Calculated minimum direct gaps of crystals of space group P2_1/c

The table covers 8 crystals of space group P2_1/c. Their minimum direct gaps were obtained from calculations with PW91 in VASP 6.6.1. Structure relaxation was done separately, with PBEsol, before these calculations. The column for mean atomic mass is derived from the formula alone.

| crystal | minimum direct gap (eV) | mean atomic mass (u) |
|---|---|---|
| ZrSe2 | 0.6 | 83.06 |
| GeSnO4 | 1.2 | 42.56 |
| ScAl2BiO6 | 1.8 | 40.39 |
| ScAl2InO6 | 2.7 | 30.97 |
| SiGeO4 | 3.1 | 27.45 |
| LuScAl2O6 | 3.3 | 36.99 |
| YScAl2O6 | 3.4 | 28.38 |
| LaScAl2O6 | 3.6 | 33.38 |

A larger minimum direct gap mostly goes with a lower mean atomic mass. LaScAl2O6 and SiGeO4 do not follow this: LaScAl2O6 has the larger minimum direct gap (3.6 eV against 3.1 eV), but its mean atomic mass is higher (33.38 u against 27.45 u).

These calculations do not show whether all of these crystals can be made. Some exist only on paper.